The table below lists Fermi velocity and density of states near the Fermi level for 13 crystals of two elements. All values are calculated, using MVS in VASP. The structures were relaxed first, with r2SCAN. These calculations used them as they were.

```json
[
  {"crystal": "InAg3", "structure": "Cu3Au type", "mean Fermi velocity (×10⁵ m/s)": 12.96, "DOS within 0.2 eV of the Fermi level (states/eV per atom)": 0.28},
  {"crystal": "AuSn", "structure": "NiAs type", "mean Fermi velocity (×10⁵ m/s)": 12.20, "DOS within 0.2 eV of the Fermi level (states/eV per atom)": 0.32},
  {"crystal": "Al2Pd", "structure": "antifluorite", "mean Fermi velocity (×10⁵ m/s)": 11.14, "DOS within 0.2 eV of the Fermi level (states/eV per atom)": 0.37},
  {"crystal": "GaPd", "structure": "CsCl type", "mean Fermi velocity (×10⁵ m/s)": 8.81, "DOS within 0.2 eV of the Fermi level (states/eV per atom)": 0.36},
  {"crystal": "PdSi2", "structure": "fluorite", "mean Fermi velocity (×10⁵ m/s)": 8.04, "DOS within 0.2 eV of the Fermi level (states/eV per atom)": 0.27},
  {"crystal": "AlNi", "structure": "CsCl type", "mean Fermi velocity (×10⁵ m/s)": 7.06, "DOS within 0.2 eV of the Fermi level (states/eV per atom)": 0.41},
  {"crystal": "NbS", "structure": "NiAs type", "mean Fermi velocity (×10⁵ m/s)": 5.30, "DOS within 0.2 eV of the Fermi level (states/eV per atom)": 0.67},
  {"crystal": "ThPb", "structure": "P4/mmm", "mean Fermi velocity (×10⁵ m/s)": 4.83, "DOS within 0.2 eV of the Fermi level (states/eV per atom)": 0.61},
  {"crystal": "ThPb", "structure": "I4_1/amd", "mean Fermi velocity (×10⁵ m/s)": 4.77, "DOS within 0.2 eV of the Fermi level (states/eV per atom)": 0.71},
  {"crystal": "Zr3Ga", "structure": "Cu3Au type", "mean Fermi velocity (×10⁵ m/s)": 3.54, "DOS within 0.2 eV of the Fermi level (states/eV per atom)": 0.71},
  {"crystal": "GaRu3", "structure": "Cu3Au type", "mean Fermi velocity (×10⁵ m/s)": 2.99, "DOS within 0.2 eV of the Fermi level (states/eV per atom)": 1.35},
  {"crystal": "Ni3Pt", "structure": "Cu3Au type", "mean Fermi velocity (×10⁵ m/s)": 2.83, "DOS within 0.2 eV of the Fermi level (states/eV per atom)": 1.43},
  {"crystal": "Mn3Ga", "structure": "Cu3Au type", "mean Fermi velocity (×10⁵ m/s)": 2.42, "DOS within 0.2 eV of the Fermi level (states/eV per atom)": 0.88}
]
```

The highest density of states near the Fermi level in the table belongs to Ni3Pt (1.43 states/eV per atom). The lowest belongs to PdSi2 (0.27 states/eV per atom). Density of states near the Fermi level and Fermi velocity tend to go opposite ways. Where the density of states near the Fermi level is higher, the Fermi velocity is usually lower. It doesn't hold for every pair. AuSn has a density of states near the Fermi level of 0.32 states/eV per atom and PdSi2 one of 0.27 states/eV per atom. Still, the Fermi velocity of AuSn (12.20 ×10⁵ m/s) is higher than that of PdSi2 (8.04 ×10⁵ m/s).